Set out below are the Fermi velocity and Young's modulus of 7 crystals that contain gallium. Every value was calculated with VASP 6.6.1, using PBEsol.

| crystal | structure | mean Fermi velocity (×10⁵ m/s) | Young's modulus (GPa) |
|---|---|---|---|
| GaFe | CsCl type | 2.80 | 237.8 |
| NbGa3 | I4/mmm | 3.51 | 236.8 |
| AlGaRu2 | Heusler | 5.07 | 286.4 |
| ZnGaNi2 | P4/mmm | 5.30 | 110.3 |
| HfZn2Ga | P4/mmm | 7.24 | 185.9 |
| GaTlAs2 | P4/mmm | 8.70 | 62.4 |
| ZnGaAu | half-Heusler | 12.10 | 33.0 |

A higher Young's modulus tends to go with a lower Fermi velocity in this table. Compare AlGaRu2 with GaFe: the Young's modulus is higher for AlGaRu2 (286.4 GPa, against 237.8 GPa), whereas the Fermi velocity is higher (5.07 ×10⁵ m/s, against 2.80 ×10⁵ m/s). The Young's modulus is highest for AlGaRu2, with 286.4 GPa, and lowest for ZnGaAu, with 33.0 GPa.